# A table of elastic constant C12, Young's modulus, elastic constant C44 and elastic constant C11 for crystals of space group P3m1

For 11 crystals of space group P3m1 we calculated the elastic constant C12, Young's modulus, elastic constant C44 and elastic constant C11 with SevenNet-l3i5, using SevenNet 0.13.0, and the results are collected in the table below.

```
crystal      C12 (GPa)  Young's modulus (GPa)  C44 (GPa)  C11 (GPa)
In3SbAs2            32                     46         16      67.72
Al2In4As3P3         39                     77         26     102.33
Si3Sn5              39                     43         14      71.34
Cd2Hg2SeS3          42                     39         12      69.82
SrMg2CO             47                     90         37     132.43
MnZnSO              80                     51         12     125.74
Y2AlGaN4            86                    100         24     186.23
ZnSiN2             141                    208         67     295.83
FeNiPt             169                    155         35     305.11
Ti2NbCN2           202                    364        160     461.80
TaVMoC3            235                    300        141     452.78
```

As a rule, though not in every case, the crystals with a higher Young's modulus are also those with a higher elastic constant C11. In3SbAs2 and Si3Sn5 go against this tendency: with a Young's modulus of 46 GPa, In3SbAs2 exceeds Si3Sn5 (43 GPa) in this respect, yet its elastic constant C11, 67.72 GPa, is lower than that of Si3Sn5, 71.34 GPa.

The Young's modulus is highest for Ti2NbCN2 (364 GPa) and lowest for Cd2Hg2SeS3 (39 GPa). The 3 crystals that contain carbon have a mean Young's modulus of 251 GPa, compared with 90 GPa for the others.